**Calculated mean nearest-neighbour distance, shear modulus and transverse speed of sound of crystals of four elements**

Unnamed-code calculations with HSE06 supplied the mean nearest-neighbour distance, shear modulus and transverse speed of sound of the 6 crystals of four elements tabulated below.

```
crystal      structure  mean nearest-neighbour distance (Å)  shear modulus (GPa)  transverse speed of sound (km/s)
VMoSi2Ge2         Aem2                               2.5838                146.6                             4.565
TaNbIn2O8           P2                               1.9530                 74.0                             3.192
ZnGa2SiAs4       I-42m                               2.4028                 47.4                             3.093
Zr2Ti2CuAg        P4mm                               2.8043                 46.9                             2.628
MgSiSbAs    I2_12_12_1                               2.4984                 27.0                             2.632
Ca2MgHg3O6        C2/m                               2.0420                 23.4                             1.838
```

Of the crystals listed, Zr2Ti2CuAg has the largest mean nearest-neighbour distance, 2.8043 Å, and TaNbIn2O8 the smallest, 1.9530 Å. In this set, the shear modulus does not follow the mean nearest-neighbour distance in any recognizable way.